Table of bulk modulus and elastic constant C44 for crystals that contain aluminium

The following values of bulk modulus and elastic constant C44 were obtained from PBE calculations in VASP for 10 crystals that contain aluminium.

```json
[
  {"crystal": "NbAlCo2", "structure": "P4/mmm", "bulk modulus (GPa)": 193.7, "C44 (GPa)": 114.7},
  {"crystal": "Y2AlN3", "structure": "P-3m1", "bulk modulus (GPa)": 174.1, "C44 (GPa)": 98.3},
  {"crystal": "TiAlN2", "structure": "P-4m2", "bulk modulus (GPa)": 189.8, "C44 (GPa)": 97.9},
  {"crystal": "TiTaAl5Co", "structure": "P4/mmm", "bulk modulus (GPa)": 129.4, "C44 (GPa)": 93.3},
  {"crystal": "Al3P2N", "structure": "P3m1", "bulk modulus (GPa)": 97.5, "C44 (GPa)": 44.3},
  {"crystal": "Al2Pd", "structure": "antifluorite", "bulk modulus (GPa)": 110.0, "C44 (GPa)": 38.0},
  {"crystal": "Al4InAs2P3", "structure": "R3m", "bulk modulus (GPa)": 71.2, "C44 (GPa)": 35.2},
  {"crystal": "Al4SbAs3", "structure": "R3m", "bulk modulus (GPa)": 61.3, "C44 (GPa)": 31.8},
  {"crystal": "NaLiAl2Se4", "structure": "P4/mmm", "bulk modulus (GPa)": 56.3, "C44 (GPa)": 27.2},
  {"crystal": "LiMgAl", "structure": "half-Heusler", "bulk modulus (GPa)": 31.6, "C44 (GPa)": 4.2}
]
```

In most cases, the crystals with a higher elastic constant C44 are also those with a higher bulk modulus. One exception concerns Y2AlN3 and TiAlN2. The elastic constant C44 is higher for Y2AlN3 (98.3 GPa) than for TiAlN2 (97.9 GPa), while the bulk modulus of Y2AlN3, at 174.1 GPa, is lower than that of TiAlN2, at 189.8 GPa. These calculations say nothing about whether each crystal can be made. Some of them exist only on paper.